Crystals of the CsCl type compared by formation energy, Fermi velocity and lattice parameter a

Here we compare 8 crystals of the CsCl type by their formation energy, Fermi velocity and lattice parameter a. The values are not measured but calculated, with PW91 in SIESTA 5.4.2.

| crystal | formation energy (eV/atom) | mean Fermi velocity (×10⁵ m/s) | a (Å) |
|---|---|---|---|
| FeNi | 0.04 | 2.7 | 2.859 |
| FePd | 0.02 | 2.8 | 3.052 |
| TiAg | 0.11 | 3.0 | 3.280 |
| CuPt | −0.11 | 3.2 | 3.022 |
| ScAg | −0.31 | 4.3 | 3.428 |
| LaAg | −0.20 | 4.6 | 3.793 |
| PdSi | −0.24 | 8.5 | 3.083 |
| LiAg | −0.24 | 10.3 | 3.152 |

The highest Fermi velocity in the table belongs to LiAg, at 10.3 ×10⁵ m/s, and the lowest to FeNi, at 2.7 ×10⁵ m/s. As a rule, though not always, the crystals whose formation energy is higher are those whose Fermi velocity is lower. An exception is PdSi: its formation energy is higher than that of ScAg (−0.24 eV/atom against −0.31 eV/atom), yet its Fermi velocity is higher (8.5 ×10⁵ m/s against 4.3 ×10⁵ m/s).